**Films that contain lithium: computed work function and density of states near the Fermi level**

Below are the work function and density of states near the Fermi level of 12 films that contain lithium. These were computed, not measured. We used r2SCAN as run in VASP. A prior relaxation with PBEsol supplied the crystal structures.

| crystal | crystal structure | film | work function (eV) | DOS within 0.2 eV of the Fermi level (states/eV per atom) |
|---|---|---|---|---|
| LiZr(100) | P4/nmm | 9.0 Å | 2.97 | 0.781 |
| LiMg2Pt(110) | Heusler | 11.3 Å | 3.85 | 0.376 |
| LiMnAs(100) | P4/nmm | 5.7 Å | 3.36 | 0.528 |
| LiAuSn2(10-10) | P-3m1 | 7.5 Å | 3.59 | 0.330 |
| LiAl(110) | Fd-3m | 11.2 Å | 4.09 | 0.227 |
| LiZn2HgP2(110) | – | 8 Å, Hg at the surface | 5.01 | 0.344 |
| LiMgSb(110) | half-Heusler | 15.6 Å | 2.74 | 0.083 |
| Li2Ag(0001) | – | 15 Å, Ag at the surface | 3.89 | 0.356 |
| Li2AgGe(110) | Heusler | 6.6 Å | 3.87 | 0.380 |
| Li2Si(11-20) | R-3m | 6.5 Å | 3.54 | 0.240 |
| LiGaPd2(110) | Heusler | 10.5 Å | 4.22 | 0.333 |
| LiC6(10-10) | P6/mmm | 14.9 Å | 5.69 | 0.235 |

Knowing the density of states near the Fermi level did not help to predict the work function here. The two were not clearly related. The density of states near the Fermi level was highest for LiZr(100) (0.781 states/eV per atom) and lowest for LiMgSb(110) (0.083 states/eV per atom).